### Effective hole mass, band gap and effective electron mass of crystals of space group C2/c

The table below gives calculated values of the effective hole mass, band gap and effective electron mass for 8 crystals of space group C2/c. All calculations used PBE as implemented in VASP.

```
crystal,hole mass (mₑ),band gap (eV),electron mass (mₑ)
Ca3In2N4,0.40,0.8,0.16
Mg3Sc2N4,0.52,1.8,0.36
Ca3Ga2N4,0.54,1.9,0.24
GaAuS3,0.78,0.4,0.50
Ca3Al2N4,0.79,2.5,1.30
Ca3Sc2N4,1.57,2.3,1.22
InAuS3,1.96,0.5,0.64
ZrMo2O8,1.97,2.9,1.64
```

There is a clear tendency for the effective electron mass to be larger in crystals whose effective hole mass is larger. One departure from this trend involves InAuS3 and Ca3Al2N4: although the effective hole mass of InAuS3 is larger (1.96 mₑ versus 0.79 mₑ), its effective electron mass, 0.64 mₑ, is smaller than that of Ca3Al2N4, 1.30 mₑ.

Band gaps calculated with PBE are usually smaller than measured ones.